# Crystals that contain tellurium: formation energy and density

What follows are the calculated formation energy and density of 12 crystals that contain tellurium. The method was PET-OMat-S, and the program was UPET 0.3.1.

```
crystal       structure  formation energy (eV/atom)  density (g/cm³)
CdPbTe2            P3m1                     -0.3321            5.661
Co5CuTe8          F-43m                     -0.1510            7.590
NaLiHg2Te2        P-3m1                     -0.3579            6.756
MgZnHgTe3          Imm2                     -0.4905            5.552
Be6TeSe5             Cm                     -0.7202            4.381
CdSn2Pb3Te6        Cmmm                     -0.3455            7.160
Ge2Sb2Te5            Cm                     -0.0813            5.859
Ni2Pd2Te2SeS       P3m1                     -0.2266            7.931
ZnCd2Te2S          P3m1                     -0.4355            5.197
LiInTe2           P-4m2                     -0.6427            4.618
ZnCdTe2           I-42d                     -0.4664            5.488
Cd5TeSe2S2          R3m                     -0.5764            5.121
```

At the top of the density scale sits Ni2Pd2Te2SeS, with 7.931 g/cm³. At the bottom sits Be6TeSe5, with 4.381 g/cm³. In most cases, the crystals with the higher density also show the higher formation energy. NaLiHg2Te2 and CdPbTe2 break the pattern. The density of NaLiHg2Te2, 6.756 g/cm³, is higher than the 5.661 g/cm³ of CdPbTe2. Even so, its formation energy is lower: -0.3579 eV/atom against -0.3321 eV/atom.